We compute the electron affinity, mean nearest-neighbour distance and band gap of 9 films with (110) faces that contain antimony with PBE, using SIESTA, and collect the results in the table below.

```
crystal         crystal structure                     film  electron affinity (eV)  mean nearest-neighbour distance (Å)  band gap (eV)
ZnSnSbP(110)                    –    9 Å, P at the surface                   4.460                               2.5493           0.28
ZnSnSbAs(110)                   –   9 Å, As at the surface                   4.357                               2.6179           0.24
Ga3Sb2P(110)                    –   13 Å, P at the surface                   4.253                               2.5690           0.28
Al2SbP(110)                     –   8 Å, Sb at the surface                   3.974                               2.4237           0.15
Ga3Sb2As(110)                   –  13 Å, As at the surface                   3.971                               2.6189           0.48
In5Sb2As3(110)                  –  11 Å, Sb at the surface                   3.896                               2.6785           0.27
GaSb(110)             zinc blende                    4.4 Å                   3.696                               2.6644           1.00
Ga2BiSb(110)                I-42d                    4.5 Å                   3.594                               2.7035           0.85
InSb(110)             zinc blende                    4.7 Å                   3.566                               2.8447           1.12
```

The band gap ranges from 0.15 eV for Al2SbP(110) to 1.12 eV for InSb(110). The band gap and the mean nearest-neighbour distance follow a common trend: where the band gap is larger, the mean nearest-neighbour distance is usually larger too. The trend does not hold for ZnSnSbP(110) and ZnSnSbAs(110). Although the band gap of ZnSnSbP(110) is larger (0.28 eV against 0.24 eV), its mean nearest-neighbour distance is smaller (2.5493 Å against 2.6179 Å). The trend also fails for Ga3Sb2As(110) relative to In5Sb2As3(110). For Ga3Sb2As(110) we obtain a band gap of 0.48 eV and a mean nearest-neighbour distance of 2.6189 Å, and for In5Sb2As3(110) the values are 0.27 eV and 2.6785 Å. Thus Ga3Sb2As(110) has the larger band gap but the smaller mean nearest-neighbour distance. The 3 crystals that contain phosphorus have a mean band gap of 0.24 eV, and the remaining ones a mean band gap of 0.66 eV.